### Sheets that contain niobium: mean nearest-neighbour distance, work function and energy above the bulk

This entry holds the mean nearest-neighbour distance, work function and energy above the bulk of 14 sheets that contain niobium, as calculated with PBE+D3(BJ) in GPAW 26.7.0.

| crystal | form | mean nearest-neighbour distance (Å) | work function (eV) | energy above the bulk (J/m²) |
|---|---|---|---|---|
| Nb3Br8 | 3 layers | 2.621 | 4.396 | 0.4 |
| NbSnS4 | single layer | 2.497 | 5.663 | 0.4 |
| TaNbO4 | single layer | 2.026 | 6.861 | 0.5 |
| NbSbSe4 | 2 layers | 2.599 | 5.234 | 0.5 |
| NbBiCl | single layer | 2.697 | 3.770 | 0.5 |
| ScNbTe2Se2 | single layer | 2.680 | 5.028 | 0.5 |
| ZrHfNbS6 | 2 layers | 2.503 | 5.452 | 0.5 |
| YNbSe4 | 3 layers | 2.625 | 5.688 | 0.5 |
| TaNbPdS6 | 2 layers | 2.405 | 5.593 | 0.5 |
| TaNbPdSe6 | single layer | 2.533 | 5.166 | 0.5 |
| NbW2S6 | single layer | 2.416 | 5.771 | 0.6 |
| Nb3MoS8 | 2 layers | 2.438 | 6.128 | 0.6 |
| NbMo2S6 | single layer | 2.414 | 5.965 | 0.6 |
| NbWMoS6 | 2 layers | 2.412 | 5.884 | 0.6 |

There is a tendency for the work function to go down as the mean nearest-neighbour distance goes up, with some exceptions. For Nb3MoS8 and TaNbPdS6 the order is different: Nb3MoS8 has the larger mean nearest-neighbour distance (2.438 Å versus 2.405 Å), while its work function (6.128 eV) is larger than that of TaNbPdS6 (5.593 eV). Comparing YNbSe4 with ZrHfNbS6 gives one more exception. The work function of YNbSe4 is larger than that of ZrHfNbS6 (5.688 eV and 5.452 eV), even though YNbSe4 has the larger mean nearest-neighbour distance (2.625 Å and 2.503 Å). The mean nearest-neighbour distance is largest for NbBiCl, with 2.697 Å, and smallest for TaNbO4, with 2.026 Å.